### Change in volume per atom, density of states near the Fermi level and distance to the site's neighbours: results for point defects in crystals that contain silicon

Below are 9 point defects in crystals that contain silicon with their change in volume per atom, density of states near the Fermi level and distance to the site's neighbours. We computed them with PBEsol, using VASP 6.6.1.

| crystal | crystal structure | defect | change in volume (%) | DOS within 0.4 eV of the Fermi level (states/eV per atom) | mean distance to neighbours (Å) |
|---|---|---|---|---|---|
| Si3Ge2C | P3m1 | B-doped, cell of 24 atoms | −4.008 | 0.1 | 1.638 |
| Si4GeC3 | Pmm2 | P-doped, cell of 32 atoms | 3.379 | 0.2 | 2.245 |
| ZrCuSiAs | P4/nmm | 12.5% Ge, +2% biaxial strain in the (001) plane | 0.042 | 0.2 | 2.743 |
| NaAlSi | P4/nmm | 12.5% Mg | −1.820 | 0.2 | 3.253 |
| TaSiC2 | P6_3mc | 25% Sb | 8.748 | 0.3 | 2.424 |
| TiTaSi4 | F222 | 16.7% Zr | 1.075 | 0.3 | 2.717 |
| NiPt3Si4 | Pm | 12.5% As | 1.955 | 0.3 | 2.626 |
| NbSiC2 | R3m | 14.3% Al | 1.039 | 0.4 | 2.051 |
| CoWSi4 | P4/mmm | Al-doped, cell of 24 atoms | 3.558 | 0.4 | 2.459 |

The largest distance to the site's neighbours is found for NaAlSi with 12.5% Mg (3.253 Å), the smallest distance to the site's neighbours for B-doped Si3Ge2C (1.638 Å). Sorted by distance to the site's neighbours, the crystals show no clear pattern in change in volume per atom. TaSiC2 with 25% Sb and Al-doped CoWSi4 have nearly the same distance to the site's neighbours (2.424 Å and 2.459 Å). Their change in volume per atom differs clearly: 8.748 % against 3.558 %.